Using VASP 6.6.1 with r2SCAN, the band gaps were calculated for 12 crystals that contain sulfur. The table below shows what came out. Before these calculations, the crystal structures had been relaxed with PBE. The column with the mean atomic mass is different from the others, because it depends only on the formula and not on any calculation.

| crystal | structure | mean atomic mass (u) | band gap (eV) |
|---|---|---|---|
| TaFePb2S6 | Fm-3m | 84 | 0.000 |
| CaCuSO | Pmmm | 38 | 0.000 |
| CoSbS | Pmn2_1 | 71 | 0.000 |
| PdSeS | P2_13 | 72 | 0.000 |
| SnPb2S3 | I4/mmm | 105 | 0.235 |
| Pb5Te2S3 | I-4m2 | 139 | 0.765 |
| Pb10TeSeS8 | P-1 | 127 | 0.797 |
| Cd5Se4S | I-4m2 | 91 | 1.020 |
| In2TeS | Pmn2_1 | 97 | 1.412 |
| Rb2PtS2 | Immm | 86 | 1.442 |
| NaLi4Ag3S4 | P-43m | 42 | 1.489 |
| TiP2S6 | Fdd2 | 34 | 1.697 |

If we compare the mean atomic mass with the band gap, no clear pattern appears. Knowing one of them here does not tell us much about the other.